For 12 crystals that contain scandium we calculated the density and mean nearest-neighbour distance with SevenNet-0 in SevenNet, and the table collects the results. The column with the mean atomic mass needs no calculation at all. You can read it off the formula.

| crystal | density (g/cm³) | mean nearest-neighbour distance (Å) | mean atomic mass (u) |
|---|---|---|---|
| LaY3Sc4O12 (Pm) | 5.030 | 2.1429 | 38.9 |
| YSc2InN4 (Pmm2) | 5.692 | 2.2858 | 43.7 |
| ScAlN2 (P4/nmm) | 4.098 | 2.0133 | 25.0 |
| YSc4Ga2N7 (Cm) | 5.198 | 2.1689 | 36.2 |
| ScAl2BiO6 (I-42m) | 6.526 | 1.9775 | 40.4 |
| ScBiSb2Te3Se3 (Pm) | 5.801 | 2.8267 | 111.7 |
| ScCuF4 (R-3m) | 4.069 | 2.1606 | 30.7 |
| Sc2GeTe2Se2 (I-4m2) | 5.128 | 2.7947 | 82.2 |
| KScNb2O6 (I-42m) | 4.885 | 2.1306 | 36.6 |
| ScB2N3 (Cm) | 3.510 | 1.5812 | 18.1 |
| ScSe (rock salt) | 5.006 | 2.7392 | 62.0 |
| KScSn2O6 (Pmm2) | 4.910 | 2.1003 | 41.7 |

If you scan the mean nearest-neighbour distance column, the top value belongs to ScBiSb2Te3Se3 with 2.8267 Å and the bottom value to ScB2N3 with 1.5812 Å. In general, a higher mean atomic mass comes with a larger mean nearest-neighbour distance in this table, with some exceptions.

ScAl2BiO6 and ScCuF4 go against the trend. ScAl2BiO6 has the higher mean atomic mass of the two (40.4 u versus 30.7 u), but its mean nearest-neighbour distance of 1.9775 Å is smaller than the 2.1606 Å we get for ScCuF4. The same thing happens with KScSn2O6 and YSc4Ga2N7. KScSn2O6 has a higher mean atomic mass than YSc4Ga2N7 (41.7 u versus 36.2 u), and still its mean nearest-neighbour distance is smaller, 2.1003 Å compared with 2.1689 Å.